# The maximum zone-centre phonon frequencies without LO shift of crystals of space group Im-3m, calculated

For 11 crystals of space group Im-3m, the table shows maximum zone-centre phonon frequencies without LO shift. These are results of PBE calculations run in VASP. Unlike the other columns, mean atomic mass follows from the formula alone.

\begin{tabular}{lrr}
\hline
crystal & mean atomic mass (u) & max. phonon at Γ, no LO shift (cm⁻¹) \\
\hline
AgSe3 & 86.2 & 155 \\
TeS3 & 55.9 & 225 \\
Al4RhIr3 & 98.4 & 335 \\
Cs4I3Br & 124.0 & 63 \\
AgS3 & 51.0 & 283 \\
Al4Co3Rh & 48.5 & 393 \\
NbAg7 & 106.0 & 175 \\
Al4Ni3Rh & 48.4 & 362 \\
Al4RhRu3 & 64.3 & 349 \\
Ta7Nb & 169.9 & 182 \\
Ti7Nb & 53.5 & 223 \\
\hline
\end{tabular}

A higher mean atomic mass tends to go with a lower maximum zone-centre phonon frequency without LO shift, though not in every case. One exception: Al4RhIr3 has a higher mean atomic mass than Ti7Nb, 98.4 u against 53.5 u, but a higher maximum zone-centre phonon frequency without LO shift, 335 cm⁻¹ against 223 cm⁻¹. Taking the 4 crystals that contain aluminium, the maximum zone-centre phonon frequency without LO shift averages 360 cm⁻¹, against 187 cm⁻¹ for the remainder.